# Point defects in crystals that contain chlorine: maximum shift of a host atom and maximum gap near the Fermi level

The following table gives maximum shift of a host atom and maximum gap near the Fermi level for 16 point defects in crystals that contain chlorine. These are calculated values, obtained with the unnamed code at the PBE level.

| crystal | crystal structure | defect | max. shift of a host atom (Å) | max. gap near the Fermi level (eV) |
|---|---|---|---|---|
| CaClF | P4/nmm | Cl interstitial, cell of 49 atoms | 0.6 | 4.9 |
| Ba3CaCl4F4 | I4mm | Ba vacancy (site 1 of 2), cell of 23 atoms | 1.9 | 2.8 |
| Ba2BiSbCl2O4 | Amm2 | Cl vacancy (21-fold site), cell of 29 atoms | 0.1 | 2.3 |
| RbTl5BrCl5 | Pmmm | Cl vacancy (site 1 of 3), cell of 23 atoms | 0.1 | 2.2 |
| BaClF | P4/nmm | H interstitial, cell of 25 atoms | 0.1 | 2.0 |
| TiGaCl6 | – | Ti vacancy, sheet, cell of 31 atoms | 1.0 | 2.0 |
| KSn2Cl5 | I4/mcm | Cl vacancy (1-fold site), cell of 31 atoms | 0.7 | 1.8 |
| Cs2SnCl6 | Fm-3m | Cl vacancy, cell of 35 atoms | 0.2 | 1.7 |
| InCl | Cmcm | Cl vacancy, cell of 23 atoms | 0.5 | 1.2 |
| Ag4Br3Cl | Pm-3m | Br interstitial, cell of 33 atoms | 1.0 | 0.8 |
| FeH4Cl2O2 | C2/m | Fe vacancy, cell of 35 atoms | 0.6 | 0.6 |
| CsRbNi2Cl6 | P-6m2 | Cl vacancy (site 2 of 2), cell of 29 atoms | 0.2 | 0.5 |
| Cu3TeS3Cl | Cm | Te vacancy, +0.5% biaxial strain in the (11-20) plane, cell of 31 atoms | 0.4 | 0.4 |
| Cs2CoNiCl6 | P-3m1 | Cl vacancy, cell of 29 atoms | 0.2 | 0.4 |
| Cd2AgCCl | P4mm | Cd vacancy, cell of 29 atoms | 0.8 | 0.4 |
| CoCl2 | – | Cl vacancy, sheet, cell of 35 atoms | 0.3 | 0.3 |

The maximum gap near the Fermi level and the maximum shift of a host atom do not appear to be related in any consistent way here. Averaged over the 3 crystals that contain caesium, the maximum shift of a host atom is 0.2 Å. For the others the mean is 0.6 Å.